Crystals that contain hafnium: density, refractive index and volume per atom

This data set contains 7 crystals that contain hafnium. For each, VASP 6.6.1 with PBE provides the calculated density, refractive index and volume per atom.

| crystal | structure | density (g/cm³) | long-wavelength refractive index | volume per atom (Å³) |
|---|---|---|---|---|
| Y2HfTiO7 | Cm | 4.948 | 2.0 | 15.75 |
| HfSiO4 | I4_1/amd | 6.826 | 2.0 | 10.97 |
| Ba2SrHf4SnO12 | I4/mmm | 7.963 | 2.3 | 14.46 |
| Zr2HfSiO8 | I-4 | 6.574 | 2.2 | 10.88 |
| Ba2HfTiO6 | Fm-3m | 7.168 | 2.3 | 13.83 |
| ZrHfSn2O8 | I-4 | 7.517 | 2.3 | 11.69 |
| Cs2HfF6 | P-3m1 | 4.954 | 1.5 | 20.79 |

The table's highest density belongs to Ba2SrHf4SnO12 (7.963 g/cm³), its lowest to Y2HfTiO7 (4.948 g/cm³). As a rule, though not without exceptions, the refractive index is higher where the density is higher. Compare HfSiO4 with Zr2HfSiO8: HfSiO4 has a higher density (6.826 g/cm³ against 6.574 g/cm³), and still its refractive index is lower (2.0 against 2.2). With densities of 4.948 g/cm³ and 4.954 g/cm³, Y2HfTiO7 and Cs2HfF6 are almost alike in this respect. Their refractive indices, 2.0 and 1.5, are not. The volumes here come from PBE, which usually makes them slightly larger than measured. The densities are therefore slightly too low.